## Maximum shift of a host atom, density of states near the Fermi level and defect formation energy calculated for hydrogen interstitials

The following table gives maximum shift of a host atom, density of states near the Fermi level and defect formation energy for 7 hydrogen interstitials. The values were obtained with r2SCAN, as implemented in the unnamed plane-wave code.

| crystal | crystal structure | defect | max. shift of a host atom (Å) | DOS within 0.4 eV of the Fermi level (states/eV per atom) | defect formation energy (eV) |
|---|---|---|---|---|---|
| RuB2 | Pmmn | H interstitial, cell of 25 atoms | 0.0 | 0.267 | 1.7 |
| Sn4S5 | I4/m | H interstitial, cell of 37 atoms | 0.2 | 0.340 | 0.0 |
| Li | bcc | H interstitial, cell of 55 atoms | 0.3 | 0.427 | -0.6 |
| W2B | I4/mcm | H interstitial, cell of 25 atoms | 0.0 | 0.481 | 0.9 |
| IrBiO4 | C2/c | H interstitial, cell of 37 atoms | 0.4 | 0.495 | -0.9 |
| WN | wurtzite | H interstitial, cell of 37 atoms | 0.1 | 0.584 | -0.1 |
| Ta8Pt | I4/mmm | H interstitial, cell of 28 atoms | 0.1 | 0.717 | -0.3 |

As a tendency, the maximum shift of a host atom is smaller for the crystals with a higher defect formation energy. The H interstitial in Sn4S5 and the H interstitial in Ta8Pt run against this tendency. The defect formation energy is 0.0 eV for the H interstitial in Sn4S5 and -0.3 eV for the H interstitial in Ta8Pt, but the maximum shift of a host atom of the H interstitial in Sn4S5, 0.2 Å, is larger than that of the H interstitial in Ta8Pt, 0.1 Å. Energies of the neutral defects are referenced to the pure elements, with which atoms are exchanged.